I ran 9 crystals that contain caesium through UPET at the PET-OMat-S level. The table gives their volume per atom and density. The mean atomic mass column comes straight from the formula, not from the calculations.

```
crystal       structure  volume per atom (Å³)  mean atomic mass (u)  density (g/cm³)
Cs2LiInCl6        Fm-3m                28.882                  60.0             3.45
Cs2PbCl6          Fm-3m                35.458                  76.2             3.57
Cs2LiLuCl6        Fm-3m                29.206                  66.0             3.75
Cs2Ge2Br3Cl3      P-4m2                33.101                  75.7             3.80
CsCuCl2            Cmcm                28.072                  66.8             3.95
CsKBa4As2Br4       Imm2                41.222                  99.2             4.00
CsLaSi4          C222_1                24.712                  64.0             4.30
CsLuC2O6           C2/c                15.809                  42.8             4.49
CsBiP2Se6          P2_1                32.169                  87.8             4.53
```

CsLuC2O6 has the smallest volume per atom here, 15.809 Å³. At the other end is CsKBa4As2Br4, with 41.222 Å³. Crystals with a higher mean atomic mass mostly have a larger volume per atom as well. It's a tendency, not a rule. Cs2LiInCl6 and CsCuCl2 are a counterexample. With 66.8 u against 60.0 u, CsCuCl2 has the higher mean atomic mass. But its volume per atom is smaller: 28.072 Å³, against 28.882 Å³ for Cs2LiInCl6.

Calculations like these cannot show that every crystal here can be made. Some of them are only known on paper.